## Table of calculated ionisation energy, minimum direct gap and electron affinity: films with (110) faces that contain oxygen

The ionisation energy, minimum direct gap and electron affinity of 12 films with (110) faces that contain oxygen are listed in the table below. All values were calculated with HSE06@PBE in GPAW. The crystal structures had previously been relaxed with PBE.

| crystal | crystal structure | film | ionisation energy (eV) | minimum direct gap (eV) | electron affinity (eV) |
|---|---|---|---|---|---|
| ZnO(110) | zinc blende | 8.2 Å | 7.49 | 2.8 | 4.676 |
| Mg2ZnCdO4(110) | P4mm | 4.4 Å | 6.32 | 3.2 | 3.546 |
| HfSnO4(110) | C2/m | 11.3 Å | 8.63 | 4.1 | 4.543 |
| CaSO4(110) | F-43m | 9.1 Å | 7.98 | 5.8 | 2.224 |
| GeSnO4(110) | I4_1md | 7.0 Å | 9.26 | 3.2 | 6.142 |
| BaO(110) | rock salt | 11.9 Å | 3.83 | 3.0 | 0.992 |
| Si4SO7(110) | – | 12 Å, S at the surface | 7.96 | 4.4 | 3.615 |
| InHO2(110) | Pmn2_1 | 13.6 Å | 7.80 | 2.8 | 4.980 |
| LaOF(110) | half-Heusler | 8.2 Å | 6.08 | 5.4 | 0.798 |
| GeO2(110) | rutile | 6.3 Å | 9.45 | 3.4 | 6.095 |
| SiGeO4(110) | I4_1md | 4.4 Å | 10.05 | 4.8 | 5.228 |
| Al2O3(110) | C2/m | 8.6 Å | 7.82 | 5.0 | 2.873 |

- The ionisation energy is highest for SiGeO4(110) (10.05 eV) and lowest for BaO(110) (3.83 eV).
- In most cases, the ionisation energy is higher where the electron affinity is larger.
- One deviation is seen for ZnO(110) compared with CaSO4(110): the electron affinity is larger for ZnO(110) (4.676 eV) than for CaSO4(110) (2.224 eV), whereas the ionisation energy of ZnO(110) (7.49 eV) is lower than that of CaSO4(110) (7.98 eV).
- For the remaining crystals the mean ionisation energy is 7.10 eV, whereas for the 3 crystals that contain germanium it is 9.59 eV.